The density, longitudinal speed of sound and lattice parameter b of 12 crystals of space group F222 were calculated with UPET at the PET-MAD-S 1.6 level and are collected in the table.

```
crystal,density (g/cm³),longitudinal speed of sound (km/s),b (Å)
HfNbGe4,9.3,5.16,8.752
TaNbGe4,9.7,5.28,8.892
HfTiSi2Ge2,7.4,5.56,8.609
ZrNbGe4,7.7,5.60,8.834
TiNbGe4,7.5,5.70,8.643
TiTaSi2Ge2,7.9,5.97,8.424
TiWSi2Ge2,8.3,6.10,8.665
ZrTiSi2Ge2,5.8,6.12,8.701
TiNbSi2Ge2,6.3,6.69,8.505
TiVSi2Ge2,5.9,6.94,8.270
TiMoSi2Ge2,6.7,6.94,8.345
TiNbSi4,4.9,7.99,8.294
```

- TaNbGe4 has the highest density in the table (9.7 g/cm³), and TiNbSi4 the lowest density (4.9 g/cm³).
- Crystals with a higher density tend to have a lower longitudinal speed of sound.
- Compare TiWSi2Ge2 and HfTiSi2Ge2: 8.3 g/cm³ against 7.4 g/cm³ for the density, but 6.10 km/s against 5.56 km/s for the longitudinal speed of sound, so the longitudinal speed of sound of TiWSi2Ge2 is higher despite its higher density.
- Likewise, TiMoSi2Ge2 has a higher density than ZrTiSi2Ge2 (6.7 g/cm³ and 5.8 g/cm³ respectively), although the longitudinal speed of sound of TiMoSi2Ge2, 6.94 km/s, is higher than that of ZrTiSi2Ge2, 6.12 km/s.
- Splitting the table, the 9 crystals that contain titanium give a mean density of 6.7 g/cm³, the remainder 8.9 g/cm³.
- In TiNbGe4 7.5 g/cm³, ZrNbGe4 7.7 g/cm³, HfNbGe4 9.3 g/cm³, where one element moves down its group, the density goes up at every step.